# Mean nearest-neighbour distance and surface energy of films that contain oxygen

The table below lists the mean nearest-neighbour distance and surface energy of 9 films that contain oxygen. All values were calculated with MACE-MPA-0 in MACE.

```
crystal        crystal structure    film  mean nearest-neighbour distance (Å)  surface energy (J/m²)
Ti6NO2(11-20)              P-31m  10.2 Å                                2.040                  2.206
ZrO(10-10)                 P-62m  12.1 Å                                2.226                  0.768
GeO2(001)                 rutile   8.7 Å                                1.841                  1.803
MgO(10-10)              P6_3/mmc   9.1 Å                                2.000                  1.028
Mg3ZnO4(010)                C2/m   6.0 Å                                2.013                  1.823
SrMgO2(001)                 Pnma  11.4 Å                                2.103                  1.076
BaY2NiO5(100)               Immm   3.7 Å                                2.219                  0.994
NbGaO4(110)                 C2/m   7.2 Å                                1.859                  0.502
LuAlO3(11-20)                R3c  10.5 Å                                1.924                  1.207
```

The mean nearest-neighbour distance spans a range from 1.841 Å for GeO2(001) up to 2.226 Å for ZrO(10-10). These are the smallest and largest values in the table. In this table, the mean nearest-neighbour distance and the surface energy do not seem to be related in any clear way. MgO(10-10) and Mg3ZnO4(010) have nearly the same mean nearest-neighbour distance, 2.000 Å and 2.013 Å, but their surface energy differs clearly: 1.028 J/m² against 1.823 J/m².